I computed the band gap and mean nearest-neighbour distance of 10 crystals of space group C2/m that contain sulfur at the PBE level with GPAW, and the table below summarizes the values.

| crystal | band gap (eV) | mean nearest-neighbour distance (Å) |
|---|---|---|
| Zr2HfSnS8 | 0.000 | 2.57 |
| Ge8Se5S3 | 0.000 | 2.76 |
| NaCu3Ru2S6 | 0.000 | 2.24 |
| Hg6SeS5 | 0.000 | 2.73 |
| S | 0.000 | 2.32 |
| TiW2SnS8 | 0.000 | 2.44 |
| AgAu3S2 | 0.215 | 2.40 |
| Pb5TeS4 | 0.519 | 2.98 |
| TlAu3S2 | 0.760 | 2.48 |
| CsLiAu2S2 | 2.093 | 2.57 |

In this table I see no clear relation between the mean nearest-neighbour distance and the band gap. The smallest mean nearest-neighbour distance in this set is that of NaCu3Ru2S6 (2.24 Å), and the largest is that of Pb5TeS4 (2.98 Å). The band gaps reported here were calculated with PBE, which usually underestimates them compared with measurement.